Net spin moment per atom, density of states near the Fermi level and degree of spin polarisation near the Fermi level of crystals of space group P3m1 that contain sulfur

I ran r2SCAN+rVV10 calculations in the unnamed code on 6 crystals of space group P3m1 that contain sulfur to get their net spin moment per atom, density of states near the Fermi level and degree of spin polarisation near the Fermi level. The table gives the results. The geometries come from an earlier relaxation with PBE+D3(BJ). The mean atomic mass is not a result of the calculations. It follows directly from the formula.

| crystal | net moment per atom (μB) | DOS within 0.2 eV of the Fermi level (states/eV per atom) | mean atomic mass (u) | degree of spin polarisation (%) |
|---|---|---|---|---|
| ScVSe2S2 | 0.14 | 0.27 | 52.99 | 15 |
| VInSe2S2 | 0.15 | 0.41 | 64.64 | 18 |
| VMoSeS3 | 0.16 | 0.10 | 53.67 | 48 |
| VAsSe2S2 | 0.16 | 0.25 | 57.99 | 15 |
| VPSe2S2 | 0.16 | 0.22 | 50.66 | 21 |
| VBiSe2S2 | 0.16 | 0.38 | 80.33 | 27 |

Of all entries, VInSe2S2 comes out with the highest density of states near the Fermi level (0.41 states/eV per atom), while VMoSeS3 has the lowest (0.10 states/eV per atom). On the whole, the density of states near the Fermi level is higher where the mean atomic mass is higher. An exception I find is VMoSeS3, whose mean atomic mass (53.67 u) is higher than that of ScVSe2S2 (52.99 u) while its density of states near the Fermi level (0.10 states/eV per atom) is lower than that of ScVSe2S2 (0.27 states/eV per atom).